Calculated density of states near the Fermi level and mean nearest-neighbour distance of crystals that contain silicon

For 9 crystals that contain silicon, we calculated density of states near the Fermi level and mean nearest-neighbour distance with PBEsol in the unnamed plane-wave code. The results are in the table. Unlike the other columns, the mean atomic mass follows directly from the formula. Calculations like these cannot tell whether each crystal can be made. Some of them exist only on paper.

```
crystal     structure  DOS within 0.2 eV of the Fermi level (states/eV per atom)  mean nearest-neighbour distance (Å)  mean atomic mass (u)
Si5C            I-4m2                                                       0.07                                 2.16                    25
VMoSiC           P3m1                                                       0.74                                 2.22                    47
CrFe3Si4           R3                                                       0.76                                 2.26                    41
HfTaSiC           R3m                                                       0.57                                 2.33                   100
Ni3PtSi4         Amm2                                                       0.27                                 2.34                    60
PdPt3SiGe3         Pm                                                       0.26                                 2.46                   117
TiVSi4           Amm2                                                       0.51                                 2.47                    35
ZrTiSi4          F222                                                       0.35                                 2.59                    42
Ca6SiBiN2       Fm-3m                                                       0.51                                 2.59                    51
```

The highest density of states near the Fermi level is found for CrFe3Si4 (0.76 states/eV per atom), the lowest density of states near the Fermi level for Si5C (0.07 states/eV per atom). We see no clear link between the density of states near the Fermi level and the mean nearest-neighbour distance here.